### Calculated formation energy and minimum direct gap of crystals that contain molybdenum

Values of formation energy and minimum direct gap are given for 11 crystals that contain molybdenum. All were calculated with r2SCAN+D3(BJ) in the unnamed plane-wave code.

| crystal | structure | formation energy (eV/atom) | minimum direct gap (eV) |
|---|---|---|---|
| MoSeS | R3m | -0.90 | 1.7 |
| WMo3S8 | Imm2 | -1.05 | 1.7 |
| W3MoS8 | P-6m2 | -1.02 | 1.5 |
| WMo3Se6S2 | Cm | -0.80 | 1.4 |
| Mo2TeS3 | Pmn2_1 | -0.85 | 1.3 |
| WMoTe2Se2 | P3m1 | -0.41 | 1.2 |
| MoTeSe | Pnma | -0.51 | 1.1 |
| WMoTe4 | Cm | -0.19 | 1.1 |
| WMoTe2S2 | Cm | -0.59 | 1.1 |
| Mo2Te3Se | P3m1 | -0.39 | 0.8 |
| MoSiSn | P3_212 | 0.01 | 0.5 |

Crystals with a higher formation energy tend to have a smaller minimum direct gap. The tendency does not hold in every case. Compare WMoTe2Se2 and WMoTe2S2: the former has the higher formation energy (-0.41 eV/atom against -0.59 eV/atom), but its minimum direct gap is larger (1.2 eV against 1.1 eV). For the 6 entries that contain sulfur, the mean formation energy is -0.87 eV/atom, compared with -0.30 eV/atom for all other entries. The highest formation energy in the table belongs to MoSiSn (0.01 eV/atom), the lowest formation energy to WMo3S8 (-1.05 eV/atom).